The following table contains mean nearest-neighbour distance and minimum direct gap for 9 crystals of space group R3. The values were calculated with VASP 6.6.1 at the r2SCAN level.

```
crystal	mean nearest-neighbour distance (Å)	minimum direct gap (eV)
CsKGeH6O6	1.2754	4.672
Li7NbO6	1.9122	4.500
Al2GaInO6	1.9201	4.157
MgHfZnSnO6	2.0137	3.946
Li2ZrSeO6	1.8614	3.150
SnBiPS6	2.3575	1.100
SnAsPS6	2.3078	0.853
SnSbPS6	2.3399	0.772
In7As6P	2.6151	0.213
```

The minimum direct gap is mostly smaller where the mean nearest-neighbour distance is larger. An exception is formed by Al2GaInO6 and Li2ZrSeO6: the mean nearest-neighbour distance of Al2GaInO6 (1.9201 Å) is larger than that of Li2ZrSeO6 (1.8614 Å), yet its minimum direct gap (4.157 eV) is larger than that of Li2ZrSeO6 (3.150 eV). The largest minimum direct gap in the table is found for CsKGeH6O6 (4.672 eV), the smallest for In7As6P (0.213 eV). Some of these crystals exist only on paper, and calculations of this kind do not show whether all of them can be made.